The outward shift of the neighbours and maximum shift of a host atom of 16 point defects in crystals that contain molybdenum were computed with PET-OMAD-S. UPET 0.3.1 was used for all runs, and the table shows the results.

```
crystal,crystal structure,defect,mean outward shift of neighbours (Å),max. shift of a host atom (Å)
TiMoC,P3m1,"Mo vacancy, cell of 26 atoms",0.05,0.087
Ta3WMo2,Amm2,"Ta-on-Mo antisite (8-fold site), cell of 24 atoms",0.03,0.052
Mo6SbS8,R-3,"S vacancy (next to 4 Mo), cell of 29 atoms",0.02,2.639
Ru6WMo,P-6m2,"Mo-on-Ru antisite (site 2 of 2), cell of 24 atoms",0.02,0.052
Al10WMo,P312,"W-on-Al antisite (site 2 of 5), cell of 36 atoms",0.00,0.032
MoN,P6_3mc,"Mo vacancy (site 2 of 2), cell of 47 atoms",0.00,0.166
W2Mo,P-3m1,"Mo-on-W antisite, cell of 27 atoms",0.00,0.004
W2MoC3,P-6m2,"W-on-Mo antisite, cell of 24 atoms",0.00,0.006
MoSiGe,I4mm,"Mo vacancy, cell of 26 atoms",-0.02,0.107
TaNbW5Mo,R3m,"W vacancy (next to 1 Mo, 1 Nb, 3 Ta and 9 W), cell of 31 atoms",-0.02,0.065
TaV4Mo,F-43m,"V-on-Ta antisite, cell of 24 atoms",-0.02,0.030
NiMoP,P-62m,"Mo vacancy, cell of 26 atoms",-0.02,0.078
Mg14GaMo,Amm2,"Mg vacancy (site 4 of 7), cell of 31 atoms",-0.02,0.126
Ti2AlMo,Heusler,"Mo-on-Ti antisite, cell of 32 atoms",-0.03,0.039
MoB2,R-3m,"Mo vacancy, cell of 23 atoms",-0.03,0.062
V3Mo5,Im-3m,"Mo vacancy (next to 8 Mo), cell of 31 atoms",-0.03,0.035
```

Across these crystals, the maximum shift of a host atom says little about the outward shift of the neighbours. Of all crystals in the table, the S vacancy in Mo6SbS8 has the largest maximum shift of a host atom and the Mo-on-W antisite in W2Mo the smallest.